For 9 films with (010) faces the calculated ionisation energy and band gap are given below. The calculations used PBEsol and were run in CP2K 2026.2. The crystal structures had been relaxed with r2SCAN before these calculations.

\begin{tabular}{lrrrr}
\hline
crystal & crystal structure & film & ionisation energy (eV) & band gap (eV) \\
\hline
ZrHfO4(010) & Pc & 15.7 Å & 7.264 & 3.8 \\
NbVO5(010) & Cm & 9.3 Å & 6.824 & 1.6 \\
AlGa2InP4(010) & Cm & 3.9 Å & 5.933 & 2.0 \\
Al2Se3(010) & Cc & 6.7 Å & 5.880 & 2.0 \\
CuAgS(010) & Pnma & 5.9 Å & 5.347 & 1.5 \\
HgP4(010) & P2\_1/c & 15.6 Å & 5.063 & 0.4 \\
Ga4CdBi4S(010) & R3m & 8.9 Å & 4.326 & 0.5 \\
Sc4InN5(010) & Immm & 9.0 Å & 4.011 & 0.7 \\
YCN(010) & C2/m & 9.3 Å & 2.913 & 0.3 \\
\hline
\end{tabular}

Crystals with a larger band gap tend to have a higher ionisation energy as well, though not in every case. Compare Sc4InN5(010) and HgP4(010): band gap 0.7 eV and 0.4 eV, ionisation energy 4.011 eV and 5.063 eV. Here the crystal with the larger band gap has the lower ionisation energy, against the trend. Of all entries, ZrHfO4(010) shows the highest ionisation energy (7.264 eV) and YCN(010) the lowest (2.913 eV).